Table of substitution energy and gap between filled and empty levels for calcium-doped crystals

Here I have collected substitution energy and gap between filled and empty levels for 8 calcium-doped crystals. All values were calculated with PBE, using VASP.

| crystal | crystal structure | defect | substitution energy (eV) | gap between filled and empty levels (eV) |
|---|---|---|---|---|
| NaNO3 | R-3c | Ca-doped, cell of 40 atoms | -1.3 | 0.00 |
| Sr2HfO4 | Pbam | Ca-doped, cell of 28 atoms | -0.3 | 3.50 |
| K2PH4N | Pm | Ca-doped, cell of 32 atoms | -0.2 | 0.00 |
| Sr2TiSnO6 | I4/m | Ca-doped, cell of 40 atoms | 0.2 | 2.82 |
| Sr3Ti2O7 | I4/mmm | Ca-doped, cell of 24 atoms | 0.3 | 1.90 |
| BaSb2O6 | P-31m | Ca-doped, cell of 54 atoms | 0.6 | 2.79 |
| RbBr | Immm | Ca-doped, +3% biaxial strain in the (110) plane, cell of 32 atoms | 1.3 | 0.00 |
| Li2BrCl | P4/mmm | Ca-doped, cell of 32 atoms | 1.7 | 0.00 |

Gap between filled and empty levels and substitution energy do not appear to be connected in any clear way here. Averaged over the 5 crystals that contain oxygen, the gap between filled and empty levels is 2.20 eV. For the rest it is 0.00 eV. For the defect energies, the defects are neutral and the pure elements serve as the source and sink of atoms.